# Results for point defects in crystals that contain nitrogen: outward shift of the neighbours, maximum shift of a host atom and density of states near the Fermi level

This table collects calculated outward shift of the neighbours, maximum shift of a host atom and density of states near the Fermi level for 13 point defects in crystals that contain nitrogen. The calculations used r2SCAN and were carried out in the unnamed plane-wave code.

```
crystal   crystal structure                                                                  defect  mean outward shift of neighbours (Å)  max. shift of a host atom (Å)  DOS within 0.4 eV of the Fermi level (states/eV per atom)
NbN                 WC type  Nb vacancy, −0.8% biaxial strain in the (0001) plane, cell of 35 atoms                                  0.11                            0.2                                                      0.178
Ti4C3N                Pm-3m                                             N vacancy, cell of 31 atoms                                  0.10                            0.1                                                      0.249
ScHf6N8               Fm-3m                               N vacancy (5-fold site), cell of 59 atoms                                  0.10                            0.1                                                      0.171
ZrHfCN               P4/mmm                                             N vacancy, cell of 31 atoms                                  0.08                            0.1                                                      0.232
ZrTi4N5                I4/m                     N vacancy (next to 5 Ti and 1 Zr), cell of 29 atoms                                  0.08                            0.1                                                      0.438
HfTi3CN3                R3m                               N vacancy (site 3 of 3), cell of 31 atoms                                  0.08                            0.1                                                      0.359
Hf2Ti3N5             I4/mmm                     N vacancy (next to 1 Hf and 5 Ti), cell of 49 atoms                                  0.08                            0.1                                                      0.376
Hf4BN3                Pm-3m                                             N vacancy, cell of 31 atoms                                  0.07                            0.1                                                      0.259
ZrN               rock salt                                             N vacancy, cell of 53 atoms                                  0.03                            0.0                                                      0.332
W3Mo5N8                  Cm                               N vacancy (site 5 of 6), cell of 31 atoms                                  0.02                            0.2                                                      0.375
WMoN2                Pmc2_1                      N vacancy (next to 2 Mo and 4 W), cell of 31 atoms                                 −0.02                            0.1                                                      0.372
TaWMoN3                  R3                                     Ta-on-Mo antisite, cell of 24 atoms                                 −0.02                            0.0                                                      0.425
HfTi4N4                I4/m                                     Ti-on-Hf antisite, cell of 36 atoms                                 −0.05                            0.1                                                      0.464
```

In general, a higher density of states near the Fermi level goes with a smaller outward shift of the neighbours in this table. One exception is the N vacancy in ZrTi4N5 compared with the N vacancy in WMoN2. Its density of states near the Fermi level of 0.438 states/eV per atom exceeds the 0.372 states/eV per atom of the N vacancy in WMoN2, while its outward shift of the neighbours of 0.08 Å is larger than the −0.02 Å of the N vacancy in WMoN2. The 3 crystals that contain molybdenum have a mean density of states near the Fermi level of 0.391 states/eV per atom, against 0.306 states/eV per atom for the others.